**Mean nearest-neighbour distance and band gap across films that contain cadmium, calculated values**

For 11 films that contain cadmium I calculated the mean nearest-neighbour distance and band gap with LDA in SIESTA. The results are in the table that follows.

```
crystal           crystal structure                     film  mean nearest-neighbour distance (Å)  band gap (eV)
MgCdAg2(110)                Heusler                    9.3 Å                               2.8015          0.000
CdGe2Te3(11-20)                   –  13 Å, Cd at the surface                               2.7841          0.455
MgCdTe2(11-20)                 P3m1                    4.6 Å                               2.7313          2.781
Nb2Zn3Cd3(111)                    –   9 Å, Cd at the surface                               2.6676          0.000
Zn2CdHg3Te6(010)                 Cm                    6.7 Å                               2.6536          1.937
Cd2TeS(110)                       –    9 Å, S at the surface                               2.5680          1.075
Mg2Al3CdCu2(001)                  –  14 Å, Cd at the surface                               2.5400          0.000
CdHgSeS(11-20)                  R3m                    6.4 Å                               2.5106          1.299
LiCdFe2As2(100)                   –   8 Å, Cd at the surface                               2.4317          0.000
Cd3Br4F2(100)                I4/mmm                    7.9 Å                               2.3899          2.361
CdO(001)                  rock salt                   14.1 Å                               2.3199          0.000
```

The 4 crystals that contain tellurium have a mean band gap of 1.562 eV. For the others the mean is 0.523 eV. Within this table, the mean nearest-neighbour distance does not follow the band gap in either direction.